### Minimum direct gaps of crystals that contain arsenic

The minimum direct gaps of 14 crystals that contain arsenic were calculated with G0W0@PBE, using VASP 6.6.1, and are given in the table. Geometries come from an earlier relaxation with PBE. The mean atomic mass is fixed by the formula and is not a result of the runs.

| crystal | structure | mean atomic mass (u) | minimum direct gap (eV) |
|---|---|---|---|
| Al3SbAsP | Cm | 51.4 | 1.62 |
| FeAs2 | Pnnm | 68.6 | 0.67 |
| Ga3As2P | I-4m2 | 65.0 | 1.37 |
| BaNbAsO6 | P312 | 44.6 | 3.74 |
| AlAs | zinc blende | 51.0 | 2.71 |
| Al4SbAs3 | R3m | 56.8 | 1.54 |
| Ga3As2P | Imm2 | 65.0 | 1.39 |
| AlBAs2 | P-4m2 | 46.9 | 1.38 |
| Al5As2P3 | R3m | 37.8 | 3.00 |
| Ga3AlAs4 | P-4m2 | 67.0 | 1.22 |
| Ga2AsP | P-4m2 | 61.3 | 1.54 |
| Ga2InAs2P | Imm2 | 72.5 | 0.89 |
| Li3As | P6_3/mmc | 23.9 | 2.54 |
| AlAuAsCl | R3m | 83.6 | 1.83 |

A larger minimum direct gap generally goes with a lower mean atomic mass here, though not in every case. Compare AlAuAsCl and AlBAs2. AlAuAsCl has a larger minimum direct gap (1.83 eV vs 1.38 eV), but its mean atomic mass is higher: 83.6 u vs 46.9 u.

Crystals that contain gallium (5 of them) average 1.28 eV in minimum direct gap. The others average 2.11 eV. Of all entries, BaNbAsO6 has the largest minimum direct gap, 3.74 eV, and FeAs2 the smallest minimum direct gap, 0.67 eV.